The table below lists the band gaps of 10 crystals that contain aluminium, calculated with PBE+D3 in VASP. Prior to these calculations, all structures were relaxed with PBEsol. Unlike the other columns, the mean atomic mass is derived from the formula alone and was not calculated.

| crystal | band gap (eV) | mean atomic mass (u) |
|---|---|---|
| ZnAl2 (CdI2 type) | 0.000 | 39.8 |
| AlIn2Sb2As (P3m1) | 0.000 | 95.8 |
| K2Al3Ga3 (R3m) | 0.000 | 46.0 |
| Al11Ga (Amm2) | 0.000 | 30.5 |
| AlIn3AsP3 (Amm2) | 0.753 | 67.4 |
| Al3InAsP3 (Amm2) | 0.941 | 45.5 |
| Al2In2AsP3 (Amm2) | 1.405 | 56.4 |
| AlGaCu2O4 (P-3m1) | 1.410 | 36.0 |
| Al4GaAs5 (I-4) | 1.466 | 55.2 |
| AlAgS2 (P3m1) | 1.890 | 49.7 |

Although the mean atomic mass is almost identical for K2Al3Ga3 (46.0 u) and Al3InAsP3 (45.5 u), the band gap is 0.000 eV for the former and 0.941 eV for the latter. In this table, the band gap shows no clear dependence on the mean atomic mass.

The band gaps obtained with PBE+D3 tend to be smaller than those found by measurement.